The following table holds calculated formation energy, effective electron mass and volume per atom for 6 crystals of space group C222. The calculations used PBEsol and were run in VASP.

```
crystal         formation energy (eV/atom)  electron mass (mₑ)  volume per atom (Å³)
MgZnHgTe3                          -0.4376               0.072                  31.9
Rb3Ga4TlTe4Se4                     -0.6882               0.286                  29.6
ZrHfSn2O8                          -2.6244               0.465                  14.0
HfTi3O8                            -3.2707               0.655                  12.0
ZrHf2SiO8                          -3.3025               0.765                  12.5
TiGe2O6                            -2.1216               1.918                  17.7
```

- No crystal here exceeds MgZnHgTe3 in volume per atom, and none falls below HfTi3O8.
- A higher formation energy is, for the most part, accompanied by a larger volume per atom.
- HfTi3O8 and ZrHf2SiO8 depart from this pattern. The formation energy is higher for HfTi3O8 (-3.2707 eV/atom) than for ZrHf2SiO8 (-3.3025 eV/atom), yet the volume per atom of HfTi3O8, at 12.0 Å³, is smaller than the 12.5 Å³ found for ZrHf2SiO8.